### Table of volume per atom, density and formation energy for crystals that contain tantalum

For 8 crystals that contain tantalum, I calculated the volume per atom, density and formation energy with PET-OMAD-S as implemented in UPET 0.3.1. The results are collected in the following table. Unlike the other columns, the mean atomic mass was not calculated but obtained from the formula.

```
crystal     structure  volume per atom (Å³)  density (g/cm³)  mean atomic mass (u)  formation energy (eV/atom)
HfTaWC3          Imm2                 11.05           14.514                 96.55                      −0.541
TaV            P2_1/m                 15.42           12.482                115.95                       0.065
Hf2TaNbC4      I4/mmm                 11.54           12.206                 84.86                      −0.867
HfTa3B8        P6/mmm                  9.18           12.183                 67.32                      −0.814
Zr3Hf2TaN6       P3m1                 11.36           10.913                 74.64                      −1.829
ZrTaN          P4/nmm                 14.54           10.896                 95.39                      −0.928
TaNb2N3        I4/mmm                 10.54           10.729                 68.13                      −1.167
ZrTaSi           Fmmm                 17.13            9.701                100.09                      −0.727
```

ZrTaSi has the largest volume per atom in the table, at 17.13 Å³, while the smallest volume per atom, 9.18 Å³, belongs to HfTa3B8. Crystals with a larger volume per atom tend to have a higher mean atomic mass as well, although the trend is not without exceptions. The tendency does not hold for Hf2TaNbC4 and HfTaWC3. The volume per atom of Hf2TaNbC4 is larger (11.54 Å³, against 11.05 Å³ for HfTaWC3). Its mean atomic mass is lower (84.86 u, against 96.55 u). Separating the 4 crystals that contain hafnium from the rest gives mean volumes per atom of 10.78 Å³ and 14.41 Å³, respectively.